Crystals that contain tellurium compared by effective electron mass, entropy at 298 K, linear thermal expansion coefficient at 300 K and Debye temperature

Calculations with PBEsol, run in VASP, supplied the effective electron mass, entropy at 298 K, linear thermal expansion coefficient at 300 K and Debye temperature of the 7 crystals that contain tellurium collected in the table below.

<table>
<tr><th>crystal</th><th>structure</th><th>electron mass (mₑ)</th><th>entropy at 298 K (J/(K·mol of atoms))</th><th>linear thermal expansion at 300 K (×10⁻⁶/K)</th><th>elastic Debye temperature (K)</th></tr>
<tr><td>LiGa2AgTe4</td><td>I-4</td><td>0.116</td><td>41.4</td><td>8.1</td><td>180.2</td></tr>
<tr><td>Li8Te3S</td><td>Pm-3m</td><td>0.343</td><td>27.5</td><td>25.1</td><td>314.5</td></tr>
<tr><td>K2Li2TeS</td><td>Imma</td><td>0.284</td><td>34.7</td><td>32.4</td><td>251.3</td></tr>
<tr><td>MgCd3Te4</td><td>P-43m</td><td>0.089</td><td>45.3</td><td>4.7</td><td>162.6</td></tr>
<tr><td>Li2GaInTe4</td><td>I-4</td><td>0.207</td><td>40.0</td><td>9.0</td><td>163.5</td></tr>
<tr><td>K8TeSe3</td><td>Pm-3m</td><td>0.312</td><td>45.4</td><td>27.9</td><td>180.5</td></tr>
<tr><td>Be4Te3Se</td><td>P-43m</td><td>0.369</td><td>25.3</td><td>7.4</td><td>353.1</td></tr>
</table>

The effective electron mass spans a range from 0.089 mₑ for MgCd3Te4 up to 0.369 mₑ for Be4Te3Se. There is a general trend linking the two properties. Crystals whose Debye temperature is higher mostly have an effective electron mass that is larger too. The comparison between LiGa2AgTe4 and Li2GaInTe4 breaks the pattern. The Debye temperature is 180.2 K for LiGa2AgTe4 and 163.5 K for Li2GaInTe4, but the effective electron mass of LiGa2AgTe4, 0.116 mₑ, is smaller than the 0.207 mₑ found for Li2GaInTe4.